The density and volume per atom of 12 crystals of three elements were computed with PBE in VASP. The table collects the results. The mean atomic mass is not a calculated result. It follows from the formula.

```json
[
  {"crystal": "Ca2SiSe6", "structure": "Immm", "mean atomic mass (u)": 65, "density (g/cm³)": 3.3, "volume per atom (Å³)": 32.1},
  {"crystal": "LaTlCl4", "structure": "R-3m", "mean atomic mass (u)": 81, "density (g/cm³)": 4.2, "volume per atom (Å³)": 31.8},
  {"crystal": "Ga2SiS", "structure": "Pmmm", "mean atomic mass (u)": 50, "density (g/cm³)": 2.6, "volume per atom (Å³)": 31.7},
  {"crystal": "SnBrCl3", "structure": "R3m", "mean atomic mass (u)": 61, "density (g/cm³)": 3.3, "volume per atom (Å³)": 30.8},
  {"crystal": "Sr3CuH2", "structure": "P-6m2", "mean atomic mass (u)": 55, "density (g/cm³)": 3.0, "volume per atom (Å³)": 30.0},
  {"crystal": "AlSbSe3", "structure": "P6_3/mmc", "mean atomic mass (u)": 77, "density (g/cm³)": 4.7, "volume per atom (Å³)": 27.5},
  {"crystal": "ZrNbTe3", "structure": "P2_1/m", "mean atomic mass (u)": 113, "density (g/cm³)": 7.2, "volume per atom (Å³)": 26.3},
  {"crystal": "SrZrO2", "structure": "P4/nmm", "mean atomic mass (u)": 53, "density (g/cm³)": 4.5, "volume per atom (Å³)": 19.5},
  {"crystal": "ReSbC3", "structure": "P6/mmm", "mean atomic mass (u)": 69, "density (g/cm³)": 6.3, "volume per atom (Å³)": 18.2},
  {"crystal": "W3MoGe8", "structure": "P4/mmm", "mean atomic mass (u)": 102, "density (g/cm³)": 11.0, "volume per atom (Å³)": 15.4},
  {"crystal": "PdIr3B", "structure": "Pm-3m", "mean atomic mass (u)": 139, "density (g/cm³)": 16.6, "volume per atom (Å³)": 13.9},
  {"crystal": "NbAl4N3", "structure": "Im-3m", "mean atomic mass (u)": 30, "density (g/cm³)": 4.2, "volume per atom (Å³)": 12.1}
]
```

The density ranges from 2.6 g/cm³ for Ga2SiS to 16.6 g/cm³ for PdIr3B. The mean atomic mass tends to be higher in crystals whose density is higher.

For SrZrO2 and Ca2SiSe6 the order is not as expected. SrZrO2 has a higher density (4.5 g/cm³ against 3.3 g/cm³) and a lower mean atomic mass (53 u against 65 u). The atoms of Ca2SiSe6 are heavier than those of SrZrO2, yet Ca2SiSe6 is less dense. The reason is the space they occupy. The volume per atom is 32.1 Å³ for Ca2SiSe6 and 19.5 Å³ for SrZrO2.